## Summary of bulk modulus and shear modulus for crystals of space group R-3m

Using the unnamed code with rVV10, we calculated the bulk modulus and shear modulus of 12 crystals of space group R-3m. The table summarizes the values. The mean atomic mass is taken from the formula of each crystal and was not calculated.

```
crystal	bulk modulus (GPa)	shear modulus (GPa)	mean atomic mass (u)
CdI2	20	8.85	122
Bi2Se2S	38	22.04	122
GeSb2Te4	36	22.81	118
Sc2PbTe4	33	17.08	115
GeI2	19	8.83	109
Bi2Sb2S3	41	21.65	108
Sc2SnTe4	33	17.35	103
Sc2GeTe4	34	19.36	96
Sn3TeSe8	30	14.67	93
Ge4TeSe3	29	17.53	82
GeSe	32	19.70	76
C	156	112.98	12
```

At the upper end of the bulk modulus values is C, with 156 GPa. At the lower end is GeI2, with 19 GPa. The bulk modulus and the shear modulus mostly move in the same direction. A crystal with a higher bulk modulus usually also has a higher shear modulus. Compare Sc2PbTe4 and Ge4TeSe3: the bulk modulus is higher for Sc2PbTe4 (33 GPa as opposed to 29 GPa), yet the shear modulus of Sc2PbTe4 is lower, at 17.08 GPa against 17.53 GPa.